**Crystals of space group P6_222: minimum direct gaps**

Listed here are 7 crystals of space group P6_222 with their minimum direct gaps. The values come from calculations with r2SCAN, run in VASP. The geometries used here come from an earlier relaxation with PBEsol. Being fixed by the formula, the mean atomic mass is listed for reference and was not calculated.

```
crystal  mean atomic mass (u)  minimum direct gap (eV)
SnO2                     50.2                      2.7
WSi2                     80.0                      0.8
TiO2                     26.6                      3.9
CO2                      14.7                      7.1
MoSi2                    50.7                      0.7
CrSi2                    36.1                      0.8
WSn2                    140.4                      0.6
```

In most cases, a crystal whose minimum direct gap is larger has a lower mean atomic mass. Against the trend, SnO2 combines a larger minimum direct gap than CrSi2 (2.7 eV versus 0.8 eV) with a higher mean atomic mass (50.2 u versus 36.1 u). Among the 3 crystals that contain oxygen, the minimum direct gap averages 4.6 eV. The remaining crystals average 0.7 eV. CO2 shows the largest minimum direct gap in the table (7.1 eV), while WSn2 shows the smallest (0.6 eV).